The table covers 18 point defects in crystals that contain germanium. Their gap between filled and empty levels and defect formation energy were obtained from calculations with r2SCAN in GPAW 26.7.0.

```
crystal     crystal structure                                                defect  gap between filled and empty levels (eV)  defect formation energy (eV)
SiGe                    I-4m2  Si vacancy (next to 2 Ge and 2 Si), cell of 29 atoms                                     0.000                           3.6
Si2Ge3SnN8                 Pm            Ge vacancy (site 3 of 3), cell of 27 atoms                                     0.000                           9.0
Si4Ge5Sn3                P3m1  Sn vacancy (next to 3 Ge and 1 Si), cell of 35 atoms                                     0.000                           0.9
InCuGeSe4                 I-4                   Cu-on-In antisite, cell of 35 atoms                                     0.000                           2.0
Si7Ge                   I-42m            Si vacancy (site 3 of 3), cell of 31 atoms                                     0.000                           3.8
Si3Ge                      Pm            Si vacancy (site 9 of 9), cell of 23 atoms                                     0.000                           3.3
SiGe2                    P3m1            Si vacancy (site 2 of 2), cell of 23 atoms                                     0.000                           2.7
Si5GeSn2                 Cmm2                   Sn-on-Ge antisite, cell of 32 atoms                                     0.317                           0.4
Si4Ge5Sn                 Imm2     Sn-on-Ge antisite (site 2 of 5), cell of 30 atoms                                     0.502                           0.4
GeSnTeSe                  R3m                   Te-on-Se antisite, cell of 28 atoms                                     0.554                           0.4
Ge2SnTe2Se                 Cm                   Ge-on-Sn antisite, cell of 24 atoms                                     0.606                           0.4
Si3GeO8                    C2                     Cu interstitial, cell of 25 atoms                                     0.734                           3.1
Si7Ge3                     C2     Ge-on-Si antisite (site 3 of 4), cell of 30 atoms                                     0.774                           0.0
Ge2PbTe2Se               P3m1     Se-on-Te antisite (6-fold site), cell of 24 atoms                                     0.789                          -0.2
SiGeSnN4                   Pm     Si-on-Ge antisite (site 2 of 2), cell of 28 atoms                                     2.266                          -2.4
SiGe5N8                   I-4                      O interstitial, cell of 29 atoms                                     2.466                           1.4
SiGe3O8                    C2                     Ge interstitial, cell of 25 atoms                                     2.904                           2.1
Si3Ge3N8                   R3                   Si-on-Ge antisite, cell of 28 atoms                                     3.694                          -2.5
```

Where the defect formation energy is higher, the gap between filled and empty levels is usually smaller. The Ge interstitial in SiGe3O8 has a higher defect formation energy than the Sn-on-Ge antisite in Si5GeSn2, 2.1 eV against 0.4 eV, but a larger gap between filled and empty levels, 2.904 eV against 0.317 eV. This runs against the trend.

Charge state: neutral. Reservoir for exchanged atoms: the pure elements.